The table lists maximum zone-centre phonon frequency without LO shift, mean nearest-neighbour distance and effective hole mass for 13 crystals that contain potassium, calculated with PBEsol in Quantum ESPRESSO.

| crystal | structure | max. phonon at Γ, no LO shift (cm⁻¹) | mean nearest-neighbour distance (Å) | hole mass (mₑ) |
|---|---|---|---|---|
| KLiH2Se2 | P-4m2 | 2226 | 2.01 | 0.9 |
| KBrO3 | R3m | 769 | 1.92 | 1.3 |
| KLiSnN2 | P-4m2 | 554 | 2.24 | 1.8 |
| CsKHCl | P4mm | 534 | 2.88 | 1.1 |
| KYMgN2 | P-4m2 | 509 | 2.40 | 2.4 |
| KY2AgO4 | C2/m | 493 | 2.35 | 1.8 |
| KH | rock salt | 481 | 2.79 | 1.1 |
| KScTe2 | R-3m | 240 | 3.05 | 0.3 |
| KLaS2 | R-3m | 239 | 2.96 | 0.8 |
| CsKMgTe2 | P-4m2 | 227 | 3.17 | 1.2 |
| KSr2AsBr2 | P-6m2 | 187 | 3.17 | 1.0 |
| KTlCl2 | P-3m1 | 158 | 3.13 | 1.2 |
| CsKBr2 | P-3m1 | 124 | 3.38 | 1.4 |

Of all entries, KYMgN2 has the largest effective hole mass (2.4 mₑ) and KScTe2 the smallest (0.3 mₑ). Effective hole mass and mean nearest-neighbour distance are not clearly related in these data.